The table lists the band gaps of 11 crystals of space group R32, calculated with WC in SIESTA. All structures had been relaxed with PBEsol prior to the calculations reported here. Mean atomic masses in the table follow from the formulas and are not outputs of the calculations.

| crystal | mean atomic mass (u) | band gap (eV) |
|---|---|---|
| Co2NiRh3 | 80.9 | 0.0 |
| AlInO3 | 38.0 | 2.5 |
| AlInS3 | 47.6 | 1.5 |
| YSc2InO6 | 39.0 | 2.2 |
| YAl2InO6 | 35.4 | 2.3 |
| YGa2InO6 | 43.9 | 2.0 |
| ScInO3 | 41.6 | 2.8 |
| YInFe2O6 | 41.1 | 0.0 |
| LaSc3B4O12 | 25.5 | 4.3 |
| BaAl2SnO6 | 40.6 | 0.3 |
| Al3GaO6 | 24.7 | 4.8 |

The mean atomic mass hardly distinguishes ScInO3 from YInFe2O6, at 41.6 u and 41.1 u, whereas the band gap differs clearly: 2.8 eV against 0.0 eV. As the mean atomic mass increases, the band gap tends to decrease. One departure from the trend concerns ScInO3 and YSc2InO6. The mean atomic mass is 41.6 u for ScInO3 and 39.0 u for YSc2InO6, while the band gap is 2.8 eV and 2.2 eV respectively, so the band gap of ScInO3 is larger.